### Change in volume per atom and distance to the site's neighbours of point defects in crystals that contain osmium

The values below are calculated with PET-OMat-S in UPET and cover the change in volume per atom and distance to the site's neighbours of 8 point defects in crystals that contain osmium.

| crystal | crystal structure | defect | change in volume (%) | mean distance to neighbours (Å) |
|---|---|---|---|---|
| Ba2NaOsO6 | Fm-3m | Cs-doped, cell of 40 atoms | 1.366 | 3.08 |
| Os | hcp | 4.17% Ag, +1.5% biaxial strain in the (0001) plane | 0.449 | 2.78 |
| Mg2OsH6 | Fm-3m | Sc-doped, cell of 72 atoms | 0.219 | 2.33 |
| OsSi | R3 | 6.25% Ir, +1% biaxial strain in the (111) plane | 0.147 | 2.43 |
| ThOs2B2 | Fddd | 12.5% Ir | 0.021 | 2.16 |
| ZrOs2 | P6_3/mmc | Sc-doped, cell of 36 atoms | -0.094 | 3.10 |
| HfOs | R-3m | Nb-doped, +2% biaxial strain in the (111) plane, cell of 32 atoms | -0.205 | 2.82 |
| Ba2LiOsO6 | Fm-3m | 25% Sr | -2.300 | 2.85 |

No consistent trend links the change in volume per atom to the distance to the site's neighbours among the crystals listed. Of all crystals listed, Sc-doped ZrOs2 shows the largest distance to the site's neighbours, at 3.10 Å, while ThOs2B2 with 12.5% Ir shows the smallest, at 2.16 Å.